For 7 crystals that contain arsenic, we calculated minimum direct gaps with rVV10 in VASP. The results are in the table. All crystal structures had been relaxed with PBEsol before these calculations. The column with mean atomic mass needs no calculation. The formula fixes it.

| crystal | structure | minimum direct gap (eV) | mean atomic mass (u) |
|---|---|---|---|
| CsAsF6 | R-3m | 5.089 | 40.2 |
| NaAsF6 | R-3 | 4.989 | 26.5 |
| PdAs2 | C2/c | 0.460 | 85.4 |
| Ga6SbAsP4 | Cm | 0.653 | 61.6 |
| Al2SbAs | P-4m2 | 0.677 | 62.7 |
| Al4GaAs5 | R3m | 1.146 | 55.2 |
| Al3AsP2 | Imm2 | 1.593 | 36.3 |

Across the table, the minimum direct gap ranges from 0.460 eV for PdAs2 to 5.089 eV for CsAsF6. Where the minimum direct gap is larger, the mean atomic mass is usually lower. Not all crystals follow this. CsAsF6 has a larger minimum direct gap than NaAsF6, 5.089 eV against 4.989 eV. Its mean atomic mass, 40.2 u, is still higher than the 26.5 u of NaAsF6.